I ran PET-MAD-S 1.6+D3(BJ) calculations in UPET for 9 crystals of space group P-3m1 that contain fluorine. The table gives their density and volume per atom. The mean atomic mass column comes straight from the formula, not from any calculation.

| crystal | density (g/cm³) | volume per atom (Å³) | mean atomic mass (u) |
|---|---|---|---|
| Cs3CdPb2F9 | 5.904 | 20.56 | 73.10 |
| Cs3Cd2PbF9 | 5.823 | 19.04 | 66.78 |
| Cs2GeF6 | 4.739 | 17.61 | 50.27 |
| Rb4TiPtF12 | 4.769 | 15.72 | 45.16 |
| Ca2PbF6 | 5.053 | 14.66 | 44.59 |
| BaCa2F6 | 3.972 | 15.40 | 36.83 |
| Sr2CaF6 | 4.006 | 15.17 | 36.59 |
| YSc2F9 | 2.749 | 17.61 | 29.15 |
| Ca2NF | 3.069 | 15.31 | 28.29 |

Cs3CdPb2F9 has the highest density in the table, at 5.904 g/cm³. YSc2F9 has the lowest, at 2.749 g/cm³. Crystals with a higher mean atomic mass mostly have a higher density as well. It is a tendency, not a strict rule. Against this, Cs2GeF6 has a higher mean atomic mass than Ca2PbF6 (50.27 u against 44.59 u). Its density, 4.739 g/cm³, is lower than that of Ca2PbF6, 5.053 g/cm³. Why is Cs2GeF6 less dense than Ca2PbF6, although its atoms are heavier? The volume per atom explains it fully. For Cs2GeF6 it is 17.61 Å³, and for Ca2PbF6 it is 14.66 Å³. Density is mean atomic mass over volume per atom, so the larger volume more than offsets the larger mass. The mean density is 5.593 g/cm³ for the 3 crystals that contain lead. It is 3.884 g/cm³ for all others.